We calculated change in volume per atom and maximum gap near the Fermi level for 8 point defects in crystals that contain phosphorus with PBEsol in SIESTA 5.4.2, and the results are collected in the table below.

| crystal | crystal structure | defect | change in volume (%) | max. gap near the Fermi level (eV) |
|---|---|---|---|---|
| CdP2 | Pna2_1 | 25% Au | -3.542 | 1.1 |
| Cs2P3 | Fmmm | K-doped, cell of 30 atoms | -1.100 | 0.6 |
| SrLiIn3P4 | P-43m | 8.33% Cd | -0.142 | 0.5 |
| Cu3PSe4 | Pmn2_1 | Si-doped, cell of 32 atoms | 0.033 | 0.5 |
| Ga3InP4 | P-43m | 6.25% Si | 0.438 | 1.0 |
| GaInP2 | P3m1 | Hg-doped, cell of 36 atoms | 0.672 | 0.6 |
| LiMgP | P-62m | 5.56% Te | 2.177 | 0.2 |
| Al2B3PN4 | Imm2 | 16.7% Si | 4.151 | 0.4 |

In most cases a larger change in volume per atom goes along with a smaller maximum gap near the Fermi level. Ga3InP4 with 6.25% Si and SrLiIn3P4 with 8.33% Cd are a case where it does not hold. Ga3InP4 with 6.25% Si has 0.438 % for change in volume per atom and SrLiIn3P4 with 8.33% Cd has -0.142 %, yet the maximum gap near the Fermi level of Ga3InP4 with 6.25% Si is larger, at 1.0 eV against 0.5 eV. The change in volume per atom is largest for Al2B3PN4 with 16.7% Si, at 4.151 %, and smallest for CdP2 with 25% Au, at -3.542 %.